Below are density of states near the Fermi level and surface energy of 12 films that contain carbon, calculated with r2SCAN using GPAW.

```
crystal          crystal structure    film  DOS within 0.2 eV of the Fermi level (states/eV per atom)  surface energy (J/m²)
Y2C(11-20)                    R-3m  10.7 Å                                                       0.82                  1.382
Hf2SiC(100)                   Imm2   9.3 Å                                                       0.68                  1.779
VC(001)                  rock salt  16.5 Å                                                       0.56                  1.291
V2SiC(11-20)                  R-3m   4.3 Å                                                       0.48                  2.247
YC2(100)                    I4/mmm   5.4 Å                                                       0.36                  1.375
NbC(001)                 rock salt   4.4 Å                                                       0.34                  1.640
HfTi2CN2(10-10)              P-3m1  10.7 Å                                                       0.32                  2.998
GePb2C(11-20)                  R3m   6.1 Å                                                       0.32                 −0.102
LaC2(001)                   I4/mmm   6.5 Å                                                       0.31                  0.864
TaSiC2(11-20)                  R3m   4.8 Å                                                       0.25                  2.045
Si3C(110)                     Imm2   6.5 Å                                                       0.24                  1.638
TiC(001)                 rock salt   6.4 Å                                                       0.17                  1.818
```

Density of states near the Fermi level ranges from 0.17 states/eV per atom for TiC(001) up to 0.82 states/eV per atom for Y2C(11-20). In this table, surface energy and density of states near the Fermi level show no clear relation. Close in surface energy, at 1.382 J/m² and 1.375 J/m², the crystals Y2C(11-20) and YC2(100) are far apart in density of states near the Fermi level, at 0.82 states/eV per atom and 0.36 states/eV per atom.